# Films with (001) faces that contain indium: surface energy and mean nearest-neighbour distance

Calculations with PET-OMat-S in UPET 0.3.1 gave the surface energy and mean nearest-neighbour distance listed here. The table holds 19 films with (001) faces that contain indium.

| crystal | crystal structure | film | surface energy (J/m²) | mean nearest-neighbour distance (Å) |
|---|---|---|---|---|
| In2B(001) | Pnnm | 7.6 Å | 0.574 | 2.2973 |
| InN(001) | rock salt | 13.9 Å | 0.667 | 2.3359 |
| Sc4InN5(001) | I4/m | 4.5 Å | 0.984 | 2.1745 |
| Ca2InN(001) | Cmcm | 5.0 Å | 0.505 | 2.4916 |
| InI(001) | Cmcm | 7.0 Å | 0.121 | 3.2047 |
| In2WO6(001) | P4_2/mnm | 14.5 Å | 1.161 | 1.9964 |
| Ta4InTe4Se4(001) | F-43m | 16.8 Å | 0.185 | 2.6304 |
| In2Ni3Bi2(001) | C2/m | 15.4 Å | 0.681 | 2.6325 |
| InSb(001) | Pa-3 | 7.9 Å | 0.251 | 2.8441 |
| InTe(001) | rock salt | 9.4 Å | 0.159 | 3.0953 |
| AlGaInN3(001) | P2_1 | 9.8 Å | 1.822 | 1.9159 |
| GaInO3(001) | C2/m | 17.7 Å | 1.302 | 1.9188 |
| In(001) | I4/mmm | 20.2 Å | 0.359 | 3.3360 |
| Na2InCuP2(001) | P-4m2 | 21.3 Å | 0.220 | 2.7352 |
| In2Ni3Sb2(001) | C2/m | 10.3 Å | 0.885 | 2.5715 |
| SrIn2Pt(001) | Cmcm | 16.0 Å | 0.740 | 2.8869 |
| InP(001) | rock salt | 16.4 Å | 0.300 | 2.6995 |
| ScInO3(001) | C2/m | 6.6 Å | 0.664 | 2.1188 |
| ScInN2(001) | I4_1/amd | 6.8 Å | 0.915 | 2.2218 |

The mean nearest-neighbour distance ranges from 1.9159 Å for AlGaInN3(001) to 3.3360 Å for In(001). As a rule, a larger mean nearest-neighbour distance comes with a lower surface energy. The rule is not strict. The tendency does not hold for SrIn2Pt(001) and Ca2InN(001). The mean nearest-neighbour distance is 2.8869 Å for SrIn2Pt(001) and 2.4916 Å for Ca2InN(001). The surface energy is 0.740 J/m² for SrIn2Pt(001) and 0.505 J/m² for Ca2InN(001), so higher for SrIn2Pt(001).